### Single layers: work function and density of states near the Fermi level

Below are work function and density of states near the Fermi level for 14 single layers. They come from calculations with LDA, carried out in GPAW 26.7.0 with local orbitals. The structures used here come from earlier relaxations with r2SCAN+D3(BJ).

```
crystal,work function (eV),DOS within 0.2 eV of the Fermi level (states/eV per atom)
YCI,4.6,0.29
TaMoSe4,5.7,0.59
TiClO,5.4,0.51
HfTeS,5.1,0.14
HfTaTe4,4.6,0.51
TaNbPdS6,5.9,0.16
VWS4,6.1,0.48
HfTiSe2S2,5.8,0.14
TaSnS4,5.8,0.43
LiC12,3.5,0.17
VS2,5.7,0.80
ReWS4,4.5,0.55
ReMoS4,4.7,0.57
NbS2,5.6,0.65
```

Taking the 3 crystals that contain hafnium separately, their mean density of states near the Fermi level comes to 0.26 states/eV per atom, while the others average 0.47 states/eV per atom. Density of states near the Fermi level and work function do not appear to be connected in any clear way here.